# Crystals of space group P3m1: maximum zone-centre phonon frequency without LO shift and elastic constant C33

Below are 21 crystals of space group P3m1. For each, maximum zone-centre phonon frequency without LO shift and elastic constant C33 were computed with PET-OMat-S in UPET 0.3.1.

```
crystal,"max. phonon at Γ, no LO shift (cm⁻¹)",C33 (GPa)
HfTi2W3N6,570,627.17
Zr2Ta3CrN6,612,501.22
TiTaVC3,641,482.96
GaB2PN2,1079,473.18
HfTi2CN2,627,451.56
Ga2B2PN3,1079,451.22
ScAl4BN6,1107,384.63
ZrNb2Mo3N6,607,376.79
HfNb2CN2,597,367.54
CoPdPt,242,317.82
Si3GeSn2C4,792,302.48
Ta2NbVSi2,419,233.33
NbGe2B,454,196.06
YSc3In4N8,626,137.13
LaScO3,578,125.15
CoAgAu4Sn6,219,122.72
Zn5HgSe2S4,319,116.87
Mg5Zn3SeS7,393,99.80
Zn5CuTe6,191,88.64
Ga2InBi2P,302,72.69
LaZnAuSb2,167,64.75
```

The highest maximum zone-centre phonon frequency without LO shift belongs to ScAl4BN6 (1107 cm⁻¹), and the lowest maximum zone-centre phonon frequency without LO shift to LaZnAuSb2 (167 cm⁻¹). Maximum zone-centre phonon frequency without LO shift and elastic constant C33 go together, as a rule. A higher maximum zone-centre phonon frequency without LO shift mostly comes with a higher elastic constant C33. Si3GeSn2C4 and HfTi2W3N6 go against this. Si3GeSn2C4 has the higher maximum zone-centre phonon frequency without LO shift (792 cm⁻¹ against 570 cm⁻¹) but the lower elastic constant C33 (302.48 GPa against 627.17 GPa).